Bulk modulus, mean nearest-neighbour distance and Young's modulus for a set of crystals that contain gallium

Below are the bulk modulus, mean nearest-neighbour distance and Young's modulus of 14 crystals that contain gallium. All values come from calculations with MACE-MPA-0 in MACE.

| crystal | structure | bulk modulus (GPa) | mean nearest-neighbour distance (Å) | Young's modulus (GPa) |
|---|---|---|---|---|
| SrGaIn | Pnma | 35 | 3.00 | 52.2 |
| Sc2Zr2GaIn | P-6m2 | 90 | 2.91 | 113.5 |
| La3Al2Ga2Cl | Cm | 56 | 2.81 | 93.5 |
| Sc2AlGaSe6 | R3 | 47 | 2.58 | 67.2 |
| Ga3In4As5P2 | R3m | 55 | 2.54 | 63.8 |
| Al4GaIn2As6P | Cm | 71 | 2.47 | 79.0 |
| Al4GaIn2P7 | Imm2 | 86 | 2.41 | 105.2 |
| Ga4Fe | Im-3m | 92 | 2.38 | 155.2 |
| Ga6As3P2N | P3m1 | 74 | 2.32 | 77.8 |
| Sc2AlGaN4 | P4/mmm | 198 | 2.16 | 306.8 |
| GaAg2BiO4 | P-3m1 | 96 | 2.13 | 62.9 |
| V3Ga2Fe3C2 | P-4m2 | 196 | 2.07 | 236.2 |
| NaGaSiGeO6 | C2 | 101 | 1.78 | 136.8 |
| GaInB2N4 | Pm | 138 | 1.63 | 140.5 |

On the whole, the bulk modulus and the mean nearest-neighbour distance move in opposite directions: where the bulk modulus is higher, the mean nearest-neighbour distance is mostly smaller. An exception can be seen in Sc2Zr2GaIn and Ga3In4As5P2. With a bulk modulus of 90 GPa against 55 GPa, Sc2Zr2GaIn has the higher bulk modulus, and still its mean nearest-neighbour distance is larger: 2.91 Å against 2.54 Å for Ga3In4As5P2. Likewise, the tendency does not hold for Sc2AlGaN4 and NaGaSiGeO6. Sc2AlGaN4 has the higher bulk modulus of the two (198 GPa, while NaGaSiGeO6 has 101 GPa), and yet its mean nearest-neighbour distance (2.16 Å) is larger than that of NaGaSiGeO6 (1.78 Å). With 198 GPa, the bulk modulus of Sc2AlGaN4 is the highest in the table. The bulk modulus of SrGaIn, 35 GPa, is the lowest.